Each row of the table is one of 11 point defects in crystals that contain titanium. The columns hold outward shift of the neighbours, maximum shift of a host atom and defect formation energy. These were obtained from calculations with r2SCAN+rVV10 in the unnamed plane-wave code.

| crystal | crystal structure | defect | mean outward shift of neighbours (Å) | max. shift of a host atom (Å) | defect formation energy (eV) |
|---|---|---|---|---|---|
| CaTi2PbO6 | P4mm | Ca-on-Ti antisite (site 2 of 2), cell of 40 atoms | 0.19 | 0.259 | 7.45 |
| ZrTiN2 | P4/mmm | Ti vacancy, cell of 31 atoms | 0.13 | 0.130 | 2.75 |
| Ba2ZrTiO6 | Fm-3m | Ti vacancy, cell of 39 atoms | 0.12 | 0.122 | 16.71 |
| Ti3O | P-31c | Ti vacancy, cell of 47 atoms | 0.08 | 0.095 | 3.13 |
| TiCrC2 | R-3m | Cr vacancy, cell of 27 atoms | 0.03 | 0.081 | 4.64 |
| Ti2CoNi2Si4 | P3m1 | Ni-on-Co antisite, cell of 36 atoms | 0.03 | 0.035 | −0.33 |
| TiMo8 | I4/mmm | Ti-on-Mo antisite (next to 6 Mo and 2 Ti), cell of 27 atoms | 0.02 | 0.028 | −0.34 |
| ZrHfTi2W8 | P3m1 | W-on-Ti antisite (next to 3 Ti, 12 W and 1 Zr), cell of 36 atoms | 0.00 | 0.011 | 1.11 |
| TiMoSe2S2 | P3m1 | S-on-Se antisite (next to 3 Ti), cell of 24 atoms | −0.03 | 0.036 | −0.45 |
| TiNbAl6 | C2/m | Al vacancy (next to 8 Al, 3 Nb and 1 Ti), cell of 23 atoms | −0.04 | 0.134 | 3.06 |
| TiO2 | Fd-3m | O vacancy, cell of 23 atoms | −0.12 | 0.153 | 6.32 |

The maximum shift of a host atom and the defect formation energy mostly rise together. Where the maximum shift of a host atom is larger, the defect formation energy is usually higher too. Compare the Ti vacancy in ZrTiN2 with the Cr vacancy in TiCrC2. The maximum shift of a host atom is 0.130 Å for the Ti vacancy in ZrTiN2 and 0.081 Å for the Cr vacancy in TiCrC2, so it is larger for the Ti vacancy in ZrTiN2. The defect formation energy is 2.75 eV for the Ti vacancy in ZrTiN2 and 4.64 eV for the Cr vacancy in TiCrC2, which is lower for the Ti vacancy in ZrTiN2. Another exception is the S-on-Se antisite in TiMoSe2S2 compared with the W-on-Ti antisite in ZrHfTi2W8. The S-on-Se antisite in TiMoSe2S2 has the larger maximum shift of a host atom, at 0.036 Å against 0.011 Å. Its defect formation energy is nonetheless lower, at −0.45 eV against 1.11 eV. Averaged over the 4 crystals that contain oxygen, the maximum shift of a host atom is 0.157 Å. Averaged over the others, it is 0.065 Å.

The defects are neutral. Their energies refer to atoms exchanged with the pure elements.